The following table contains the defect formation energy and outward shift of the neighbours of 9 point defects in crystals that contain oxygen. These values were obtained by calculation with MACE-MPA-0+D3(BJ), run in MACE 0.3.16.

| crystal | crystal structure | defect | defect formation energy (eV) | mean outward shift of neighbours (Å) |
|---|---|---|---|---|
| MgZnO2 | P3m1 | Mg vacancy (site 3 of 4), cell of 47 atoms | 7.3 | 0.280 |
| ZrHf3O8 | I-42m | Hf vacancy (site 2 of 2), cell of 47 atoms | 16.6 | 0.249 |
| Hg2SiO4 | Fddd | Hg vacancy, cell of 27 atoms | 3.0 | 0.205 |
| Sr3Ti2O7 | I4/mmm | O vacancy (site 3 of 3), cell of 23 atoms | 5.3 | 0.140 |
| SrTiO3 | cubic perovskite | Sr vacancy, cell of 39 atoms | 8.4 | 0.083 |
| Al2GaInO6 | R3 | In vacancy, cell of 39 atoms | 7.7 | 0.057 |
| PtO2 | Pnnm | Pt vacancy, cell of 23 atoms | 1.7 | 0.002 |
| SiGeO4 | P-42_1m | Si-on-Ge antisite, cell of 24 atoms | −2.9 | −0.070 |
| ZrTiO4 | I-4m2 | Ti-on-Zr antisite, +1.6% biaxial strain in the (001) plane, cell of 30 atoms | 0.9 | −0.113 |

The outward shift of the neighbours ranged from −0.113 Å for the Ti-on-Zr antisite in ZrTiO4 to 0.280 Å for the Mg vacancy in MgZnO2. Crystals with a higher defect formation energy tended to have a larger outward shift of the neighbours as well. This tendency did not hold for the In vacancy in Al2GaInO6 and the Hg vacancy in Hg2SiO4. Although the In vacancy in Al2GaInO6 had the higher defect formation energy (7.7 eV against 3.0 eV), its outward shift of the neighbours of 0.057 Å was smaller than the 0.205 Å of the Hg vacancy in Hg2SiO4. The tendency was likewise broken by the Sr vacancy in SrTiO3 relative to the Mg vacancy in MgZnO2. With 8.4 eV, the defect formation energy of the Sr vacancy in SrTiO3 was higher than the 7.3 eV of the Mg vacancy in MgZnO2, whereas the outward shift of the neighbours of the Sr vacancy in SrTiO3 was smaller, at 0.083 Å compared with 0.280 Å.